# Results for crystals that contain indium: density of states near the Fermi level and formation energy

Using CP2K 2026.2 at the rev-vdW-DF2 level, we calculated the density of states near the Fermi level and formation energy of 12 crystals that contain indium. The results are tabulated below.

| crystal | structure | DOS within 0.2 eV of the Fermi level (states/eV per atom) | formation energy (eV/atom) |
|---|---|---|---|
| InN | WC type | 0.213 | 0.5156 |
| InIr3 | Cu3Au type | 1.067 | 0.2121 |
| ZnIn2Ag | Heusler | 0.397 | 0.0966 |
| InSn | CsCl type | 0.551 | 0.0328 |
| InSn | Cmme | 0.485 | 0.0231 |
| GaIn2SbAs4 | I-4 | 0.271 | -0.0075 |
| InGe2SbTe5 | R3m | 0.255 | -0.1623 |
| AlIn4AsN4 | Imm2 | 0.152 | -0.1918 |
| Li2InRh | F-43m | 0.368 | -0.2914 |
| TaInSe4 | P-6m2 | 0.806 | -0.4164 |
| Al2InAsN2 | I-4m2 | 0.171 | -0.4711 |
| InSe | rock salt | 0.516 | -0.4733 |

No clear trend links the formation energy to the density of states near the Fermi level across this set. At 1.067 states/eV per atom, the density of states near the Fermi level of InIr3 is the highest in the set. At the other end, AlIn4AsN4 has a density of states near the Fermi level of 0.152 states/eV per atom.